Below are electron affinity, band gap and ionisation energy of 7 sheets that contain selenium. All values come from r2SCAN+rVV10 calculations run in VASP. The crystal structures had been relaxed with rVV10 before these calculations.

```
crystal              form  electron affinity (eV)  band gap (eV)  ionisation energy (eV)
GeSe         single layer                   3.438            1.4                   4.839
PtGeSe2S2    single layer                   4.938            1.3                   6.275
WSe2             5 layers                   3.932            1.2                   5.103
GaAsP2Se6        2 layers                   4.380            0.9                   5.246
PbAs2Te2Se2  single layer                   4.441            0.8                   5.253
HfIn2Se3         2 layers                   3.708            0.5                   4.191
GeSnSb4Se8       2 layers                   4.944            0.4                   5.337
```

The electron affinity spans 3.438 eV (GeSe) to 4.944 eV (GeSnSb4Se8). In most cases a larger electron affinity comes with a higher ionisation energy. HfIn2Se3 and GeSe run against this: HfIn2Se3 has the larger electron affinity (3.708 eV against 3.438 eV), yet its ionisation energy is lower, 4.191 eV against 4.839 eV.